## Density and mean nearest-neighbour distance, computed for crystals of space group P-3m1

The table lists density and mean nearest-neighbour distance for 12 crystals of space group P-3m1. All values were calculated at the PET-MAD-S 1.6 level with UPET 0.3.1.

```
crystal   density (g/cm³)  mean nearest-neighbour distance (Å)
Cs2ZrF6               4.5                               2.2566
Al2W4CN              13.2                               2.3100
Ge3SeS2               4.8                               2.7353
Hf6CN5               13.5                               2.2633
BaSn2Sb2              5.8                               3.0587
SrAl2Ga2              3.9                               2.7098
Ti6CN5                5.3                               2.1207
Hf2TiN3              11.3                               2.2077
MgPb2S3               6.3                               2.8457
La2Se3                5.6                               2.9941
WMo2S9                3.6                               2.3243
Cd3Te2Se              7.0                               2.9588
```

Density ranges from 3.6 g/cm³ for WMo2S9 to 13.5 g/cm³ for Hf6CN5. The values of mean nearest-neighbour distance give no clear indication of density here. For the 4 entries that contain nitrogen, the mean density is 10.8 g/cm³. It is 5.2 g/cm³ for all other entries.